**Crystals that contain platinum: net spin moments per atom**

Below are net spin moments per atom for 11 crystals that contain platinum. They come from calculations with r2SCAN, carried out in the unnamed plane-wave code. Structural relaxation was done beforehand with PBE. Unlike the other columns, the mean atomic mass is taken from the formula rather than calculated.

```
crystal                 mean atomic mass (u)  net moment per atom (μB)
GdMgHgPt (F-43m)                      144.31                       1.8
MnPtTe2 (P-3m1)                       126.30                       1.0
Ni5Pt (C2/m)                           81.42                       0.7
Fe4NiPd3Pt4 (P1)                      115.14                       1.3
Fe2PtB3 (Cmcm)                         56.53                       0.5
MnFeCo2Ni2Pt2 (P4/mmm)                 92.02                       1.5
CoPt (P4/mmm)                         127.01                       1.2
TiAl2CoPt2 (Amm2)                      91.82                       0.2
CrPtAs (P-62m)                        107.33                       1.1
Co3PtSiGe (Pm)                         78.77                       0.4
Rb4CrPtF12 (R-3m)                      45.38                       0.1
```

The largest net spin moment per atom in the table belongs to GdMgHgPt (1.8 μB), the smallest to Rb4CrPtF12 (0.1 μB). Crystals with a higher mean atomic mass tend to have a larger net spin moment per atom as well, though not in every case. For MnPtTe2 and MnFeCo2Ni2Pt2 the order is different: MnPtTe2 has the higher mean atomic mass (126.30 u versus 92.02 u), while its net spin moment per atom (1.0 μB) is smaller than that of MnFeCo2Ni2Pt2 (1.5 μB). Comparing TiAl2CoPt2 with Fe2PtB3 gives one more exception. The net spin moment per atom of TiAl2CoPt2 is smaller than that of Fe2PtB3 (0.2 μB and 0.5 μB), even though TiAl2CoPt2 has the higher mean atomic mass (91.82 u and 56.53 u). A pair close in mean atomic mass but not in net spin moment per atom is MnFeCo2Ni2Pt2 and TiAl2CoPt2: mean atomic mass 92.02 u and 91.82 u, net spin moment per atom 1.5 μB and 0.2 μB.